# Young's modulus, mean nearest-neighbour distance, Poisson's ratio and bulk modulus for a set of crystals that contain gallium

The following table gives calculated values for 10 crystals that contain gallium: the Young's modulus, mean nearest-neighbour distance, Poisson's ratio and bulk modulus, obtained with PET-MAD-S 1.6 in UPET.

<table>
<tr><th>crystal</th><th>Young's modulus (GPa)</th><th>mean nearest-neighbour distance (Å)</th><th>Poisson's ratio</th><th>bulk modulus (GPa)</th></tr>
<tr><td>Sc4AlGa2BN8 (P1)</td><td>217</td><td>1.87</td><td>0.2007</td><td>121.02</td></tr>
<tr><td>Al3Ga4N7 (R3m)</td><td>297</td><td>1.91</td><td>0.2449</td><td>194.05</td></tr>
<tr><td>Al2GaIn2N5 (R3m)</td><td>216</td><td>1.95</td><td>0.2911</td><td>172.13</td></tr>
<tr><td>GaB2P3 (Imm2)</td><td>242</td><td>2.03</td><td>0.1913</td><td>130.83</td></tr>
<tr><td>Al2Ga3InAs4N2 (Cm)</td><td>127</td><td>2.13</td><td>0.2603</td><td>88.43</td></tr>
<tr><td>GaInSbP (Pmm2)</td><td>76</td><td>2.52</td><td>0.2715</td><td>55.32</td></tr>
<tr><td>Al3Ga2InSb4P2 (C2)</td><td>80</td><td>2.55</td><td>0.2637</td><td>56.72</td></tr>
<tr><td>Ga3In2Sb5 (Imm2)</td><td>63</td><td>2.69</td><td>0.2646</td><td>44.78</td></tr>
<tr><td>Al2Ga3In3Sb8 (Cm)</td><td>61</td><td>2.70</td><td>0.2772</td><td>45.63</td></tr>
<tr><td>Th3Al2GaRh3 (Amm2)</td><td>105</td><td>2.78</td><td>0.3411</td><td>110.42</td></tr>
</table>

There is a general trend in the table. When the Young's modulus is higher, the bulk modulus is in most cases higher as well. Compare Sc4AlGa2BN8 with Al2GaIn2N5: the Young's modulus is higher for Sc4AlGa2BN8 (217 GPa) than for Al2GaIn2N5 (216 GPa), while the bulk modulus of Sc4AlGa2BN8 (121.02 GPa) is lower than that of Al2GaIn2N5 (172.13 GPa). This is an exception to the tendency.

No crystal in the table has a Young's modulus above that of Al3Ga4N7, which is 297 GPa, and none has one below that of Al2Ga3In3Sb8, which is 61 GPa. The 4 crystals that contain antimony have a mean Young's modulus of 70 GPa. For the others, the mean is 201 GPa.